The table below has 8 sheets that contain bismuth in it. The columns are minimum direct gap and ionisation energy. None of it is measured. It all comes from LDA runs in CP2K. Before these runs, the structures had already been relaxed, using r2SCAN+D3(BJ).

| crystal | form | minimum direct gap (eV) | ionisation energy (eV) |
|---|---|---|---|
| Bi2Te3 | single layer | 1.22 | 5.5 |
| AgBiP2Se6 | 4 layers | 1.22 | 5.5 |
| Bi5SbTe9 | single layer | 1.09 | 5.4 |
| Bi3SbTe6 | 2 layers | 0.57 | 5.3 |
| GeBiTe3 | 4 layers | 0.53 | 5.2 |
| BiSb5Te9 | 2 layers | 0.51 | 5.1 |
| Bi2Sb2Te5Se | 2 layers | 0.50 | 5.2 |
| In2Bi2Sb2Te9 | 2 layers | 0.40 | 5.3 |

Put the minimum direct gap next to the ionisation energy. Mostly, when one goes up, so does the other. But look at GeBiTe3 and In2Bi2Sb2Te9. GeBiTe3 has the larger minimum direct gap, 0.53 eV against 0.40 eV. Yet its ionisation energy is lower: 5.2 eV against 5.3 eV. Average the ionisation energy over the 5 crystals that contain antimony. You get 5.3 eV. Over the rest, 5.4 eV.